# Table of minimum direct gap and volume per atom for crystals that contain titanium

This table holds the minimum direct gap and volume per atom that I calculated for 16 crystals that contain titanium. The calculations were done with PBE in VASP.

| crystal | minimum direct gap (eV) | volume per atom (Å³) |
|---|---|---|
| TiFe2PbO6 (R3) | 0.80 | 11.7 |
| TiPbS3 (Amm2) | 1.07 | 23.7 |
| ScHfTiCuO6 (R3) | 1.28 | 11.8 |
| SrTiO3 (P6_3/mmc) | 1.79 | 12.7 |
| ZrTiO4 (R-3m) | 1.80 | 10.3 |
| Sr7CaTi8O24 (Pm-3m) | 1.81 | 12.2 |
| Sr2Ti3PbO9 (P4/mmm) | 2.12 | 12.3 |
| Zr2HfTiO8 (P-4m2) | 2.30 | 11.1 |
| Sr2HfTiO6 (P4/mcc) | 2.60 | 13.1 |
| TiGeN2O (Cc) | 2.64 | 15.8 |
| MgTi2O5 (Cmc2_1) | 2.81 | 11.7 |
| NaLuTi2O6 (Amm2) | 2.96 | 11.8 |
| Hf3TiO8 (C222) | 3.00 | 13.5 |
| MgTi2O5 (Pmmn) | 3.14 | 12.5 |
| HfTi3O8 (P3m1) | 3.41 | 26.1 |
| Li4Ti2SiGeO10 (P-4m2) | 3.61 | 10.8 |

Within this set, the minimum direct gap does not follow the volume per atom in any recognizable manner. A pair with similar volume per atom but distinct minimum direct gap is TiFe2PbO6 (11.7 Å³, 0.80 eV) and NaLuTi2O6 (11.8 Å³, 2.96 eV). The 3 crystals that contain lead have a mean minimum direct gap of 1.33 eV. The others have a mean of 2.55 eV.